Calculated shear modulus, lattice parameter c and elastic constant C13 for crystals of space group P6/mmm

The table below lists shear modulus, lattice parameter c and elastic constant C13 for 6 crystals of space group P6/mmm, all calculated with rev-vdW-DF2 in CP2K.

```
crystal  shear modulus (GPa)   c (Å)  C13 (GPa)
ScB2                   196.5  3.5085         71
YB2                    152.1  3.8520         83
TiB2                   259.3  3.2217        106
NbB2                   199.8  3.3289        193
TaB2                   197.6  3.3200        206
MoB2                   167.9  3.3596        218
```

Lattice parameter c and shear modulus tend to move in opposite directions here: where the lattice parameter c is larger, the shear modulus is mostly lower. Compare ScB2 with MoB2: lattice parameter c is 3.5085 Å and 3.3596 Å, shear modulus is 196.5 GPa and 167.9 GPa. So ScB2 has the larger lattice parameter c but the higher shear modulus. TiB2 comes out with the highest shear modulus, 259.3 GPa. The lowest shear modulus belongs to YB2, at 152.1 GPa.